## Calculated minimum direct gaps for crystals that contain bromine

For 11 crystals that contain bromine, minimum direct gaps were computed with PBE, using GPAW 26.7.0, and are collected below. The geometries used here come from an earlier relaxation with PBEsol. Unlike the other columns, the mean atomic mass was not obtained from the calculations. It follows from the formula.

| crystal | structure | mean atomic mass (u) | minimum direct gap (eV) |
|---|---|---|---|
| InCuBr4 | R-3m | 83 | 1.033 |
| Cs2LiSbBr6 | P4/mmm | 87 | 0.151 |
| SrBrF | P4/nmm | 62 | 5.287 |
| Cs2Tl2BrCl5 | I4mm | 93 | 1.356 |
| Cs2SI3Br3 | R3m | 102 | 1.107 |
| BaBrF | P4/nmm | 79 | 5.330 |
| Rb2PdBr4 | P4/mmm | 85 | 1.266 |
| Li6Br3N | Fm-3m | 30 | 2.436 |
| Mg2PBr | P-6m2 | 40 | 0.741 |
| Na2Ge2Br3Cl3 | P-4m2 | 54 | 0.278 |
| TlBr | CsCl type | 142 | 1.687 |

Knowing the minimum direct gap of a crystal here says little about its mean atomic mass.